**Computed formation energy and volume per atom of crystals that contain titanium**

We calculated the formation energy and volume per atom of 14 crystals that contain titanium with PET-OMAD-S, using UPET, and collected the results in the table below. Unlike the other columns, the mean atomic mass is simply worked out from the formula.

| crystal | structure | formation energy (eV/atom) | mean atomic mass (u) | volume per atom (Å³) |
|---|---|---|---|---|
| HfTiN2 | R-3m | -1.927 | 64 | 10.382 |
| ZrTi3N4 | Imma | -1.913 | 36 | 10.001 |
| Hf3Ti2Si3 | P6_3/mcm | -0.874 | 89 | 16.661 |
| Ti3Ru4Si | Im-3m | -0.820 | 72 | 13.559 |
| TiZnPt2 | Heusler | -0.734 | 126 | 14.680 |
| TiTaRu2 | Heusler | -0.539 | 108 | 14.841 |
| HfTi2VSi4 | Pmmm | -0.500 | 55 | 14.606 |
| TiNbRu2 | Heusler | -0.457 | 86 | 14.842 |
| TiAl6Mo | C2/m | -0.352 | 38 | 15.095 |
| Ti2W2Si3Ge | Pmm2 | -0.331 | 78 | 14.576 |
| TiMo | P2_1/m | -0.109 | 72 | 15.454 |
| Ti2P4Se | P-6m2 | -0.105 | 43 | 21.994 |
| Ti3Nb | Cu3Au type | 0.093 | 59 | 16.933 |
| TiTa | P-3m1 | 0.131 | 114 | 17.459 |

As a rule of thumb for this table, the larger the volume per atom, the higher the formation energy, although the trend is not strict. The trend does not hold for Hf3Ti2Si3 and Ti2W2Si3Ge. The volume per atom is 16.661 Å³ for Hf3Ti2Si3 and 14.576 Å³ for Ti2W2Si3Ge, while the formation energy is -0.874 eV/atom for Hf3Ti2Si3, which is lower than the -0.331 eV/atom of Ti2W2Si3Ge. The largest volume per atom in the table belongs to Ti2P4Se (21.994 Å³), and the smallest to ZrTi3N4 (10.001 Å³).